We calculate the maximum shift of a host atom and defect formation energy of 16 point defects in crystals that contain selenium with PET-OMat-S, using UPET 0.3.1, and collect the results in the table below.

| crystal | crystal structure | defect | max. shift of a host atom (Å) | defect formation energy (eV) |
|---|---|---|---|---|
| As2Se3 | – | Se vacancy (site 2 of 3), sheet, cell of 29 atoms | 0.1 | 1.2 |
| InCuSe2 | P3m1 | Se vacancy (next to 1 Cu and 3 In), cell of 35 atoms | 0.5 | 1.6 |
| PbSe | rock salt | Pb interstitial, cell of 33 atoms | 0.5 | 2.1 |
| Zr2SeC | R-3m | C vacancy, cell of 27 atoms | 0.1 | 2.8 |
| Sn2SeS3 | Ima2 | S interstitial, cell of 25 atoms | 1.2 | 1.2 |
| Ti6SeS5 | P-6m2 | N interstitial, cell of 37 atoms | 0.5 | 1.2 |
| Mg2SeS | R-3m | Mg interstitial, cell of 29 atoms | 0.9 | 3.9 |
| Sn3Se5S | – | Sn vacancy (next to 6 Se), sheet, cell of 26 atoms | 1.2 | 3.7 |
| Mg3Zn3SeS5 | P3m1 | S vacancy (site 3 of 5), cell of 35 atoms | 0.2 | 4.2 |
| GaSe | – | Se-on-Ga antisite, sheet, cell of 36 atoms | 0.3 | 3.9 |
| ZnCd2Se2S | Imm2 | Zn vacancy, cell of 29 atoms | 0.2 | 3.4 |
| FeSe2 | Pnnm | Cu interstitial, cell of 25 atoms | 0.2 | 2.0 |
| WSeS | – | W vacancy, sheet, cell of 35 atoms | 0.1 | 4.8 |
| Zn5CdSeS5 | P3m1 | S vacancy (site 1 of 5), cell of 35 atoms | 0.7 | 3.6 |
| Zn3Cd4SeS6 | R3m | Cd interstitial, cell of 43 atoms | 2.3 | 2.3 |
| Cd4HgTe3Se2 | Imm2 | Se vacancy (site 2 of 2), cell of 29 atoms | 0.9 | 2.4 |

Sorting by maximum shift of a host atom does not bring the defect formation energy values into any clear order.

We treat the defects as neutral and compute their energies for atom exchange with the pure elements.